For 17 point defects in crystals that contain titanium, the change in volume per atom and distance to the site's neighbours were calculated with GFN1-xTB, using tblite 0.8.0. The values are given in the table below.

```
crystal   crystal structure                                             defect  change in volume (%)  mean distance to neighbours (Å)
Ti                      fcc                         Sc-doped, cell of 27 atoms                  -0.7                           2.9667
TiS2                  Fd-3m                                           3.12% Se                   0.6                           2.5057
HfTi4CN4                R3m                                           8.33% Se                   5.6                           2.4553
Ti4GeC3               P-43m                          P-doped, cell of 32 atoms                  -1.8                           2.3948
Ti3VC2N2                R3m                                              25% S                   6.1                           2.3800
Ti7C2N5                C2/m                                              10% P                   4.7                           2.3489
Ti2C                  Fd-3m                                            6.25% S                   1.7                           2.3408
Ti8CN3                P-4m2                          S-doped, cell of 24 atoms                   4.5                           2.3195
Ti4CN3                 Pmmm                                            16.7% O                   1.2                           2.1745
Ti3CN2               P2_1/m                                              25% B                   2.9                           2.1674
TiN               rock salt                                             3.7% O                   0.3                           2.1586
TiO2                 rutile  12.5% In, +1.2% biaxial strain in the (001) plane                   2.5                           2.1520
Ti2CN              I4_1/amd                                            12.5% B                   0.7                           2.1445
HfTi4N5                I4/m                                             25% Zr                   0.0                           2.1434
ScTi3N4                Cmmm                                              25% C                   2.1                           2.1230
Ti2N               I4_1/amd                                              10% C                   0.4                           2.1228
Ti3N2                  R-3c                                            12.5% C                   0.7                           2.1167
```

The change in volume per atom and the distance to the site's neighbours do not appear to be related in any clear way here.